# Computed mean nearest-neighbour distance and density of states near the Fermi level of films with (001) faces

The following table presents the mean nearest-neighbour distance and density of states near the Fermi level of 18 films with (001) faces, as calculated with PBE using VASP.

| crystal | crystal structure | film | mean nearest-neighbour distance (Å) | DOS within 0.2 eV of the Fermi level (states/eV per atom) |
|---|---|---|---|---|
| In(001) | fcc | 14.4 Å | 3.35 | 0.428 |
| YSb(001) | rock salt | 9.3 Å | 3.05 | 0.121 |
| GaAu(001) | – | 10 Å, Ga at the surface | 2.66 | 0.473 |
| Rh(001) | fcc | 5.7 Å | 2.65 | 1.594 |
| Mg3Ru2(001) | P4_132 | 3.5 Å | 2.63 | 1.019 |
| Cu2Pt(001) | Immm | 11.9 Å | 2.59 | 0.516 |
| ZrSi(001) | Cmcm | 13.2 Å | 2.58 | 0.366 |
| WSi2(001) | – | 8 Å, Si at the surface | 2.56 | 0.620 |
| AlCo2Ru2(001) | – | 7 Å, Co at the surface | 2.54 | 1.550 |
| Ni(001) | fcc | 7.0 Å | 2.44 | 1.849 |
| Fe(001) | – | 7 Å, Fe at the surface | 2.44 | 1.080 |
| AlCu(001) | C2/m | 4.3 Å | 2.44 | 0.410 |
| PdSi(001) | Pnma | 9.3 Å | 2.44 | 0.465 |
| AlNi(001) | P2_13 | 11.6 Å | 2.41 | 0.341 |
| TiNiSi(001) | Pnma | 14.1 Å | 2.40 | 0.702 |
| NiSi(001) | – | 11 Å, Si at the surface | 2.28 | 0.416 |
| TiTa2C3(001) | Immm | 18.8 Å | 2.18 | 0.322 |
| FeB(001) | Pnma | 4.0 Å | 1.87 | 0.379 |

Of all the entries, In(001) shows the largest mean nearest-neighbour distance (3.35 Å), while FeB(001) shows the smallest mean nearest-neighbour distance (1.87 Å). No evident connection between the mean nearest-neighbour distance and the density of states near the Fermi level can be discerned in these data. With mean nearest-neighbour distances of 2.59 Å and 2.54 Å, Cu2Pt(001) and AlCo2Ru2(001) are nearly alike in this respect. Their densities of states near the Fermi level, however, are 0.516 states/eV per atom and 1.550 states/eV per atom respectively.